The table below gives the electron affinity and minimum direct gap of 10 sheets that contain chlorine, all calculated with HSE06 in VASP. For the geometries, I used structures that had been relaxed with PBE+D3(BJ) beforehand.

```
crystal	form	electron affinity (eV)	minimum direct gap (eV)
AlCl3	2 layers	2.022	6.84
MgZnCl4	single layer	2.756	6.23
CuCl	4 layers	3.050	3.75
MgCdCl4	single layer	3.174	5.73
CdCl2	single layer	3.561	5.39
LiBiCl4	2 layers	4.361	4.04
CuTe2Cl	2 layers	4.404	1.52
InClO	single layer	4.583	4.39
Al2Cu2Bi2S3Cl8	single layer	4.638	2.33
HfTiN2Cl2	single layer	4.794	2.20
```

The minimum direct gap ranges from 1.52 eV for CuTe2Cl up to 6.84 eV for AlCl3. Broadly, the larger the electron affinity, the smaller the minimum direct gap, though the rule is not strict. The trend breaks down for CdCl2 and CuCl. Although CdCl2 has the larger electron affinity of the two (3.561 eV and 3.050 eV), its minimum direct gap is larger than that of CuCl (5.39 eV and 3.75 eV). Averaged over the 3 crystals that contain copper, the minimum direct gap is 2.53 eV. For the others it is 4.97 eV.